### Films that contain carbon compared by ionisation energy, minimum direct gap and electron affinity

Calculations with PBE in Quantum ESPRESSO give the ionisation energy, minimum direct gap and electron affinity shown here. The set holds 9 films that contain carbon. Structure relaxation was done separately, with PBEsol.

| crystal | crystal structure | film | ionisation energy (eV) | minimum direct gap (eV) | electron affinity (eV) |
|---|---|---|---|---|---|
| CO2(0001) | P3_221 | 4.6 Å | 9.2 | 5.6 | 3.8 |
| Si2CN4(100) | Aea2 | 13.8 Å | 6.6 | 3.8 | 2.8 |
| SiC(10-10) | wurtzite | 5.3 Å, H-capped | 5.1 | 3.5 | 1.7 |
| PbCO3(010) | Pnma | 10.3 Å | 6.7 | 3.5 | 3.2 |
| LiC(010) | Immm | 12.0 Å | 6.2 | 2.8 | 3.5 |
| HfSiC2(11-20) | R3m | 9.8 Å | 3.7 | 1.0 | 2.9 |
| Al2TeC(11-20) | R3m | 7.3 Å | 4.6 | 0.9 | 3.8 |
| Si3C(11-20) | P3m1 | 6.8 Å | 4.7 | 0.5 | 4.5 |
| SiGe2C(11-20) | P3m1 | 7.1 Å | 4.4 | 0.2 | 4.2 |

Of all the crystals here, CO2(0001) has the largest minimum direct gap. Its value is 5.6 eV. The smallest minimum direct gap is that of SiGe2C(11-20), 0.2 eV. Ionisation energy and minimum direct gap tend to move together. Where the ionisation energy is higher, the minimum direct gap is mostly larger. One exception is Si3C(11-20) compared with HfSiC2(11-20). The ionisation energy of Si3C(11-20) is higher (4.7 eV against 3.7 eV). Its minimum direct gap, 0.5 eV, is still smaller than the 1.0 eV of HfSiC2(11-20).